Formation energy, elastic constant C12, Young's modulus and elastic constant C13 of crystals of space group P4/mmm

Listed here are 12 crystals of space group P4/mmm with their formation energy, elastic constant C12, Young's modulus and elastic constant C13, calculated with PBE in VASP 6.6.1.

| crystal | formation energy (eV/atom) | C12 (GPa) | Young's modulus (GPa) | C13 (GPa) |
|---|---|---|---|---|
| TaNb2AlW4 | 0.051 | 149 | 197 | 182.9 |
| Mg6Zn2BN | -0.029 | 22 | 79 | 29.3 |
| Fe3Co2Pt | -0.089 | 109 | 217 | 170.2 |
| TiNbAl5Co | -0.285 | 126 | 192 | 69.6 |
| CsKAu2 | -0.302 | 7 | 17 | 9.8 |
| Al2CoPt | -0.759 | 164 | 178 | 150.1 |
| CsHgIBr2 | -1.003 | 16 | 21 | 13.5 |
| ScH2F | -1.432 | 4 | 69 | 8.9 |
| Ba2GaSbO6 | -2.117 | 85 | 217 | 82.0 |
| NaLaZr2O6 | -3.173 | 63 | 195 | 99.0 |
| BaSrZr2O6 | -3.285 | 78 | 225 | 75.9 |
| BaCaHf2O6 | -3.317 | 83 | 230 | 75.6 |

The elastic constant C12 ranges from 4 GPa for ScH2F to 164 GPa for Al2CoPt. The elastic constant C13 tends to be higher in crystals whose elastic constant C12 is higher.

For TiNbAl5Co and NaLaZr2O6 the order is not as expected. TiNbAl5Co has a higher elastic constant C12 (126 GPa against 63 GPa) and a lower elastic constant C13 (69.6 GPa against 99.0 GPa). The mean elastic constant C12 is 146 GPa over the 3 crystals that contain aluminium and 52 GPa over the remaining ones.